The effective hole masses given here for 12 crystals that contain cadmium were calculated, with PBEsol+D3(BJ) as the method and SIESTA as the code. The column with the mean atomic mass needs no calculation, since the formula fixes it.

\begin{tabular}{lrrr}
\hline
crystal & structure & hole mass (mₑ) & mean atomic mass (u) \\
\hline
ZnCdC2O6 & R-3 & 1.70 & 30 \\
BaCdC2O6 & R-3m & 1.93 & 37 \\
Mg6Cd2SeS7 & Cm & 0.61 & 42 \\
Mg4CdTeS4 & R3m & 0.33 & 47 \\
Li2CdSnS4 & I-42m & 0.54 & 47 \\
Cd3Cl4F2 & I4/mmm & 0.79 & 57 \\
NaCdHBr2 & Pmmm & 0.74 & 59 \\
Zn2CdHgS4 & P3m1 & 0.45 & 72 \\
MgCd3Se2S2 & R3m & 0.31 & 73 \\
Cd4TeSeS2 & Cm & 0.24 & 90 \\
Zn3Cd3Te5S & P3m1 & 0.23 & 100 \\
CdPbTe2 & P3m1 & 0.41 & 144 \\
\hline
\end{tabular}

- In most cases, the crystal with the larger effective hole mass has the lower mean atomic mass.
- An example that does not fit is NaCdHBr2, whose effective hole mass (0.74 mₑ) is larger than that of Mg4CdTeS4 (0.33 mₑ), although its mean atomic mass (59 u) is higher than that of Mg4CdTeS4 (47 u).
- For the 7 entries that contain sulfur, the effective hole mass averages 0.39 mₑ. The remaining entries average 1.11 mₑ.